The table covers 6 crystals of space group Pna2_1. Their lattice parameter b and volume per atom were not measured but calculated, using LDA as implemented in VASP.

<table>
<tr><th>crystal</th><th>b (Å)</th><th>volume per atom (Å³)</th></tr>
<tr><td>MgSiAs2</td><td>8.26</td><td>23.007</td></tr>
<tr><td>ScInN2</td><td>7.00</td><td>14.416</td></tr>
<tr><td>ZnSnN2</td><td>6.65</td><td>13.058</td></tr>
<tr><td>MgGeN2</td><td>6.57</td><td>11.503</td></tr>
<tr><td>NaNbO3</td><td>5.38</td><td>11.361</td></tr>
<tr><td>MoO3</td><td>5.29</td><td>12.891</td></tr>
</table>

A larger lattice parameter b tended to go with a larger volume per atom in this table. MgGeN2 and MoO3 did not fit this. The lattice parameter b of MgGeN2 was larger (6.57 Å against 5.29 Å), but its volume per atom, 11.503 Å³, was smaller than the 12.891 Å³ of MoO3.